**Band gap, volume per atom and formation energy across crystals of space group C2/m that contain oxygen**

This covers 10 crystals of space group C2/m that contain oxygen. The band gap, volume per atom and formation energy in the table were all obtained from PBEsol calculations in VASP.

```
crystal     band gap (eV)  volume per atom (Å³)  formation energy (eV/atom)
Ca3V2O8              3.39                12.842                       -2.92
Mg2Si2GeO8           3.25                10.516                       -2.56
NaLi3O4              1.98                 9.478                       -1.35
Li3InCo2O6           0.93                 8.914                       -1.60
Na3InCo2O6           0.87                10.357                       -1.44
Ta3NbO8              0.00                11.678                       -2.68
HfNb3O8              0.00                11.862                       -2.84
BaBiO3               0.00                16.505                       -1.91
NaFeO2               0.00                10.380                       -1.43
ZnFeO2               0.00                 9.723                       -1.08
```

The volume per atom and the formation energy tend to move in opposite directions here. Where the volume per atom is larger, the formation energy is usually lower. It doesn't hold for BaBiO3 and Ta3NbO8. With 16.505 Å³ against 11.678 Å³, BaBiO3 has the larger volume per atom of the two, yet its formation energy (-1.91 eV/atom) is higher than that of Ta3NbO8 (-2.68 eV/atom).